Crystals that contain nickel compared by minimum optical phonon frequency and longitudinal speed of sound

I ran PBE calculations in VASP for 16 crystals that contain nickel, and the table collects the resulting minimum optical phonon frequency and longitudinal speed of sound.

```
crystal	min. optical phonon at Γ (cm⁻¹)	longitudinal speed of sound (km/s)
CoNiB2 (Amm2)	230.66	7.88
FeNi (P4/mmm)	201.01	6.01
FeNi3 (Cu3Au type)	196.92	6.08
TaMnAlNi (F-43m)	194.25	5.39
NiSi (Pmmn)	174.02	6.44
NiCu3 (Cu3Au type)	172.21	4.99
Fe5Ni (Cmmm)	146.80	5.87
Ni3Sb (Cu3Au type)	140.14	5.12
NiPd3 (Cu3Au type)	140.04	4.73
MgNi3C (Pm-3m)	139.14	6.31
MnAlNiPd (P4mm)	128.08	5.09
NiIrSi2 (Pmc2_1)	115.51	5.52
Ni3Si2Ge (Pmmn)	110.94	5.83
ZnNi2Re (Pmmm)	93.18	4.96
Ni2AuIr (Pmmm)	79.37	4.35
NiPd (P-3m1)	64.05	4.85
```

I see a general tendency for the longitudinal speed of sound to be higher when the minimum optical phonon frequency is higher. It is a tendency, not a law. The tendency does not hold for TaMnAlNi compared with MgNi3C. Although the minimum optical phonon frequency of TaMnAlNi is higher (194.25 cm⁻¹ against 139.14 cm⁻¹), its longitudinal speed of sound, 5.39 km/s, is lower than the 6.31 km/s of MgNi3C. The highest minimum optical phonon frequency in the table belongs to CoNiB2, at 230.66 cm⁻¹, and the lowest to NiPd, at 64.05 cm⁻¹.